## Density, minimum optical phonon frequency and volume per atom of crystals of space group Cmmm

Here we list 10 crystals of space group Cmmm together with their density, minimum optical phonon frequency and volume per atom. The values are results of CHGNet 0.3.0 calculations that we run in the chgnet package.

```
crystal    density (g/cm³)  min. optical phonon at Γ (cm⁻¹)  volume per atom (Å³)
NbGaSe2O2            5.769                           -167.9                 16.91
Cr2S3O3              3.057                           -320.0                 16.85
BaNi3O4              5.176                            -58.9                 15.13
SrZn2O3              5.117                           -169.4                 14.41
Cr2MoO9              3.408                           -337.3                 13.97
TaRuO4               8.258                            -89.1                 11.60
GeSnO4               6.328                             97.5                 11.17
TiNbV2O8             4.661                           -620.5                 11.00
HfSiO4               7.282                            157.9                 10.28
SiGeO4               5.148                            158.1                  8.86
```

Most crystals that have a higher minimum optical phonon frequency also show a higher density. Compare SiGeO4 with TaRuO4: SiGeO4 has the higher minimum optical phonon frequency, 158.1 cm⁻¹ against -89.1 cm⁻¹, while its density of 5.148 g/cm³ is lower than the 8.258 g/cm³ of TaRuO4. The table places SiGeO4 at one end of the minimum optical phonon frequency range, with 158.1 cm⁻¹, and TiNbV2O8 at the other, with -620.5 cm⁻¹. HfSiO4 and SiGeO4 have nearly the same minimum optical phonon frequency (157.9 cm⁻¹ and 158.1 cm⁻¹), but clearly different densities (7.282 g/cm³ and 5.148 g/cm³).

If a row shows a negative frequency, read it as an imaginary one. It means the structure does not hold in this form.